**Crystals of space group I4mm that contain nitrogen: density of states near the Fermi level and formation energy**

This table covers 9 crystals of space group I4mm that contain nitrogen. Its columns give the density of states near the Fermi level and formation energy. The numbers come from PBEsol calculations run in SIESTA.

```
crystal,DOS within 0.2 eV of the Fermi level (states/eV per atom),formation energy (eV/atom)
Nb3RuCN2,0.573,-0.6913
HfTiCrN3,0.364,-1.6975
ZrHf2CN2,0.236,-1.8370
Hf2Ti2MoN5,0.407,-1.8481
Hf2Ti2CrN5,0.371,-1.8906
Hf3TiCN3,0.291,-1.9234
ZrHf3CN3,0.261,-1.9460
Hf2Ti2VN5,0.463,-2.0001
Hf2Ti2NbN5,0.345,-2.0249
```

Let us start with the density of states near the Fermi level. Nb3RuCN2 has the highest density of states near the Fermi level in the table, at 0.573 states/eV per atom. ZrHf2CN2 has the lowest, at 0.236 states/eV per atom. The density of states near the Fermi level does not rise or fall in any clear way with the formation energy. For these crystals, the two seem unrelated. Look at ZrHf2CN2 and Hf2Ti2MoN5. They nearly share the same formation energy: -1.8370 eV/atom against -1.8481 eV/atom. But the density of states near the Fermi level of ZrHf2CN2 is 0.236 states/eV per atom, while that of Hf2Ti2MoN5 is 0.407 states/eV per atom.